Computed minimum direct gaps for crystals of space group P-3m1

PBEsol calculations performed in GPAW 26.7.0 provide the minimum direct gaps of the 10 crystals of space group P-3m1 collected here. All values refer to crystal structures that had been relaxed with PBE in an earlier step. The mean atomic mass is included for reference. It is derived from the formula rather than from the calculations.

```
crystal,mean atomic mass (u),minimum direct gap (eV)
Mg2GeO4,26.46,3.281
LuScAl2O6,36.99,3.986
ScGa2InO6,39.52,2.026
BaMg2P2,49.58,1.683
Ba3SrNb2O9,55.29,2.960
Li2CeAs2,60.77,0.669
BaAg2S2,83.44,0.715
CeAg2As2,101.14,0.485
BaMg2Bi2,120.78,0.433
CsTlI2,147.77,2.898
```

The minimum direct gap ranges from 0.433 eV for BaMg2Bi2 to 3.986 eV for LuScAl2O6. Minimum direct gap and mean atomic mass are negatively correlated in this set: crystals whose minimum direct gap is larger mostly have a lower mean atomic mass. The trend does not hold for CsTlI2 and Li2CeAs2. Although the minimum direct gap of CsTlI2, 2.898 eV, is larger than that of Li2CeAs2, 0.669 eV, the mean atomic mass of CsTlI2 (147.77 u) is higher than that of Li2CeAs2 (60.77 u).